**Data set of bismuth-doped crystals that contain selenium with change in volume per atom, substitution energy and distance to the site's neighbours**

The data set covers 9 bismuth-doped crystals that contain selenium. For each of them it gives the change in volume per atom, substitution energy and distance to the site's neighbours, calculated with r2SCAN using the unnamed plane-wave code.

```
crystal       crystal structure                                                                 defect  change in volume (%)  substitution energy (eV)  mean distance to neighbours (Å)
Ge2Sn4Te3Se3                 Pm                                             Bi-doped, cell of 24 atoms                -0.620                       0.9                             3.08
Pb5Se3S2                   C2/m                                             Bi-doped, cell of 30 atoms                -0.103                       1.3                             2.93
Cd5Hg2Te6Se                Imm2                                             Bi-doped, cell of 28 atoms                 0.404                       1.9                             2.85
Se                       P3_121  Bi-doped, −2.25% biaxial strain in the (0001) plane, cell of 27 atoms                 1.274                       0.1                             2.74
HgSe                zinc blende                                             Bi-doped, cell of 32 atoms                 1.568                       1.6                             2.79
Cd2TeSe                    P3m1                                             Bi-doped, cell of 32 atoms                 1.740                       2.3                             3.03
Ba3In2SeO5               P4/mmm                                             Bi-doped, cell of 44 atoms                 1.830                       3.3                             3.93
Hg2SeS                     P3m1                                             Bi-doped, cell of 32 atoms                 2.410                       1.7                             2.80
Mg4ZnHgSe2S4                 Cm                                             Bi-doped, cell of 24 atoms                 4.164                       3.7                             2.75
```

Crystals with a larger change in volume per atom mostly have a higher substitution energy as well, though the rule does not hold for every pair. Not every pair follows this. Bi-doped Se has a larger change in volume per atom than Bi-doped Pb5Se3S2, 1.274 % against -0.103 %, yet its substitution energy is lower: 0.1 eV against 1.3 eV. The highest substitution energy in the table belongs to Bi-doped Mg4ZnHgSe2S4, at 3.7 eV, and the lowest to Bi-doped Se, at 0.1 eV.

Each defect is neutral, with its energy given for atoms exchanged with the pure elements.